Below are the work function and surface energy of 12 films with (100) faces. They come from PBEsol calculations in VASP 6.6.1.

| crystal | crystal structure | film | work function (eV) | surface energy (J/m²) |
|---|---|---|---|---|
| Sc2InN3(100) | P2_1/m | 5.5 Å | 5.3 | 2.4 |
| HfTiSiC(100) | Pmn2_1 | 7.6 Å | 3.3 | 2.0 |
| ZrAl3(100) | I4/mmm | 8.0 Å | 4.3 | 1.9 |
| Al5Ni2(100) | C2/m | 4.4 Å | 4.4 | 1.3 |
| LaSi2(100) | I4_1/amd | 8.5 Å | 3.5 | 1.2 |
| RhTe2(100) | Pnnm | 5.4 Å | 4.7 | 1.1 |
| CuAgO(100) | P4_322 | 8.8 Å | 5.5 | 0.8 |
| CaSb2(100) | Cmcm | 11.4 Å | 3.7 | 0.8 |
| Ga(100) | Cmce | 6.8 Å | 4.6 | 0.6 |
| Ga2InSb3(100) | Imm2 | 6.6 Å | 4.6 | 0.5 |
| Te(100) | Cmmm | 4.5 Å | 4.4 | 0.5 |
| MgPb(100) | C2/m | 11.0 Å | 3.9 | 0.5 |

We find no clear link between surface energy and work function in these crystals.